## Mean nearest-neighbour distance, density and formation energy computed for a set of crystals that contain oxygen

Calculations with MACE-MPA-0 in MACE 0.3.16 gave the mean nearest-neighbour distance, density and formation energy of the 8 crystals that contain oxygen listed here.

| crystal | structure | mean nearest-neighbour distance (Å) | density (g/cm³) | formation energy (eV/atom) |
|---|---|---|---|---|
| BaHfAl2O6 | P2_1/m | 1.88 | 5.42 | −3.027 |
| LaMgAlO4 | Aem2 | 1.92 | 4.43 | −3.043 |
| HfSnO4 | I-4 | 1.94 | 3.49 | −2.466 |
| SrAl2SnO6 | Imm2 | 1.97 | 5.43 | −2.617 |
| AlGaAg2O4 | P-6m2 | 2.02 | 6.50 | −1.727 |
| SiPbO3 | cubic perovskite | 2.04 | 8.77 | −1.877 |
| RuO2 | fluorite | 2.11 | 7.60 | −0.852 |
| RbCuO | I4/mmm | 2.20 | 3.98 | −1.049 |

As a tendency, the formation energy was higher for crystals with a larger mean nearest-neighbour distance. LaMgAlO4 and BaHfAl2O6 did not follow this tendency. LaMgAlO4 had the larger mean nearest-neighbour distance of the two (1.92 Å against 1.88 Å), but its formation energy of −3.043 eV/atom was lower than the −3.027 eV/atom of BaHfAl2O6. At −0.852 eV/atom, RuO2 showed the highest formation energy of the table. LaMgAlO4 showed the lowest formation energy, at −3.043 eV/atom.